Minimum direct gaps of crystals that contain selenium

For 10 crystals that contain selenium we calculated the minimum direct gaps with MS2, using VASP, and the results are collected in the following table. We took the crystal structures as relaxed beforehand with r2SCAN+rVV10. The mean atomic mass in the table is not a result of the calculations. It follows directly from the formula.

```
crystal,minimum direct gap (eV),mean atomic mass (u)
SnSeS (Pm),1.132,76.6
GeSnSeS (P2_1/m),1.075,75.6
Pb4TeSe2S (Pm),0.434,143.3
Pb4Se3S (Pmm2),0.409,137.2
Sn4TeSe2S (Pm),0.817,99.1
Se2C (Pa-3),2.659,56.7
PtSeS (P3m1),0.830,102.0
SnSe (Pnma),0.895,98.8
Pb4Se3S (P4/mmm),0.369,137.2
Ge4TeSe2S (Pm),0.915,76.0
```

Se2C has the largest minimum direct gap here, 2.659 eV, while Pb4Se3S (P4/mmm) has the smallest minimum direct gap, 0.369 eV. The mean atomic mass and the minimum direct gap mostly move in opposite directions here.

The tendency does not hold everywhere. Compare Pb4TeSe2S and Pb4Se3S (P4/mmm): the mean atomic mass is 143.3 u for Pb4TeSe2S and 137.2 u for Pb4Se3S (P4/mmm), while the minimum direct gap is 0.434 eV for Pb4TeSe2S and 0.369 eV for Pb4Se3S (P4/mmm), so the minimum direct gap of Pb4TeSe2S is larger. The 3 crystals that contain lead have a mean minimum direct gap of 0.404 eV, the others one of 1.189 eV. Replacing one element by heavier members of its group, Ge4TeSe2S 0.915 eV, Sn4TeSe2S 0.817 eV, Pb4TeSe2S 0.434 eV, lowers the minimum direct gap each time.